The density and volume per atom of crystals of space group Pm from calculation

Table 1 lists the density and volume per atom of 11 crystals of space group Pm. I calculated all values with PBEsol in VASP.

```json
[
  {"crystal": "AlIn2PN4", "density (g/cm³)": 5.1, "volume per atom (Å³)": 13.88},
  {"crystal": "In2NiAg3", "density (g/cm³)": 10.0, "volume per atom (Å³)": 17.01},
  {"crystal": "GaInAs2", "density (g/cm³)": 5.5, "volume per atom (Å³)": 25.38},
  {"crystal": "Ta2TeSe2", "density (g/cm³)": 10.3, "volume per atom (Å³)": 20.91},
  {"crystal": "ZrPt3Si3Ge", "density (g/cm³)": 11.0, "volume per atom (Å³)": 15.78},
  {"crystal": "TiNi2PdSi4", "density (g/cm³)": 6.0, "volume per atom (Å³)": 13.21},
  {"crystal": "Lu2CuAgS4", "density (g/cm³)": 6.7, "volume per atom (Å³)": 20.03},
  {"crystal": "Si7C9", "density (g/cm³)": 3.2, "volume per atom (Å³)": 9.98},
  {"crystal": "HfTi2IrSi4", "density (g/cm³)": 8.1, "volume per atom (Å³)": 14.76},
  {"crystal": "Sb4Se3SI4", "density (g/cm³)": 5.3, "volume per atom (Å³)": 33.05},
  {"crystal": "Cd2Hg2Te3Se", "density (g/cm³)": 6.9, "volume per atom (Å³)": 32.95}
]
```

I find the highest density for ZrPt3Si3Ge (11.0 g/cm³) and the lowest density for Si7C9 (3.2 g/cm³). In this table I find no clear relation between the volume per atom and the density. The density in g/cm³ is 1.6605 times the ratio of the mean atomic mass, in u, to the volume per atom, in Å³.